**How sheets that contain selenium differ in ionisation energy and in-plane Young's modulus**

The table below lists the ionisation energy and in-plane Young's modulus of 12 sheets that contain selenium, all calculated with r2SCAN in GPAW.

```
crystal    ionisation energy (eV)  in-plane Young's modulus (N/m)
SnSeS                       6.509                              69
In2SeS                      6.402                              57
Bi2Se3                      6.203                              67
GaInSe2                     6.161                              63
Mo2SeS3                     5.965                             125
Ga4TeSeS2                   5.953                              77
PtSe2                       5.950                              75
WSeS                        5.596                             136
MoSe2                       5.580                             110
In2TeSe                     5.432                              50
WSe2                        5.339                             123
ZrTeSe                      5.092                              62
```

SnSeS tops the list for ionisation energy with 6.509 eV, while ZrTeSe comes last with 5.092 eV. No clear pattern links ionisation energy and in-plane Young's modulus among these crystals. Among the 3 crystals that contain tellurium, the mean ionisation energy is 5.492 eV. For all the others it is 5.967 eV.